### Band gap and effective hole mass of sheets that contain selenium

The table lists the band gap and effective hole mass of 10 sheets that contain selenium. All values were calculated with LDA in SIESTA. The geometries used here come from an earlier relaxation with PBE+D3(BJ).

```
crystal            form  band gap (eV)  hole mass (mₑ)
GaSe           2 layers           1.38            1.93
WMoSeS3        2 layers           1.00            1.07
WMoSe3S        4 layers           0.57            0.98
WMoSe4         4 layers           0.91            0.82
Sn2SeS3        2 layers           0.86            0.43
Sb2Se3         4 layers           0.74            0.37
GeSn3Se7S  single layer           0.44            0.34
PtSnSe2S2      3 layers           0.36            0.33
ZrSnSe3S       2 layers           0.54            0.28
Hf2SeS3    single layer           0.72            0.20
```

The data show a tendency for the band gap and the effective hole mass to move together. A crystal with a larger band gap mostly has a larger effective hole mass. A counterexample is found in Hf2SeS3 and GeSn3Se7S. With 0.72 eV against 0.44 eV, Hf2SeS3 has the larger band gap. With 0.20 mₑ against 0.34 mₑ, its effective hole mass is still smaller than that of GeSn3Se7S.

A mean effective hole mass of 0.35 mₑ is found for the 4 crystals that contain tin. The other crystals give a mean of 0.90 mₑ. Across the table, the effective hole mass is largest for GaSe and smallest for Hf2SeS3. The two values are 1.93 mₑ and 0.20 mₑ.